Entropy at 298 K, band gap and transverse speed of sound of crystals of space group P-4m2

The table lists the entropy at 298 K, band gap and transverse speed of sound of 11 crystals of space group P-4m2, calculated with PBEsol in VASP.

| crystal | entropy at 298 K (J/(K·mol of atoms)) | band gap (eV) | transverse speed of sound (km/s) |
|---|---|---|---|
| GeSnPb2 | 50 | 0.0 | 1.49 |
| Mg2AgAuSb2 | 39 | 0.0 | 1.80 |
| MgZnTe2 | 40 | 1.5 | 1.85 |
| ZnHgS2 | 36 | 0.5 | 1.94 |
| CdZnS2 | 33 | 1.4 | 2.30 |
| Li2ZnCdAs2 | 32 | 0.2 | 2.71 |
| Ti2NiPtGe2 | 28 | 0.3 | 2.96 |
| Nb2Fe2SbAs | 27 | 0.4 | 3.31 |
| Ga2PN | 22 | 0.0 | 3.64 |
| AlGa3P4 | 25 | 1.5 | 3.72 |
| Si5Ge3 | 24 | 0.4 | 4.06 |

The transverse speed of sound mostly decreases as the entropy at 298 K increases, so a higher entropy at 298 K usually means a lower transverse speed of sound. The tendency does not hold for MgZnTe2 and Mg2AgAuSb2. Although MgZnTe2 has a higher entropy at 298 K, 40 J/(K·mol of atoms) compared with 39 J/(K·mol of atoms), its transverse speed of sound of 1.85 km/s is higher than the 1.80 km/s of Mg2AgAuSb2. For the 4 crystals that contain zinc, the mean transverse speed of sound is 2.20 km/s. The remaining crystals average 3.00 km/s. As is usual for PBEsol, the calculated band gaps tend to be smaller than measured ones.